Band gaps of crystals that contain tin

I ran MN15 calculations in VASP for 6 crystals that contain tin, and the table collects their band gaps. Structure relaxation was done earlier with r2SCAN, and I kept those structures here. The mean atomic mass is not a calculated result. It follows from the formula.

| crystal | mean atomic mass (u) | band gap (eV) |
|---|---|---|
| SnO2 (Fd-3m) | 50 | 5.42 |
| Sn2SO3 (R-3m) | 53 | 4.70 |
| SnS2 (Fd-3m) | 61 | 3.45 |
| SnSO (Imma) | 56 | 3.41 |
| Sn4S7O (R3m) | 60 | 3.19 |
| Si5Sn (P3m1) | 43 | 1.71 |

I see no clear relation between band gap and mean atomic mass in this table. Of all entries, SnO2 has the largest band gap, at 5.42 eV, and Si5Sn has the smallest, at 1.71 eV.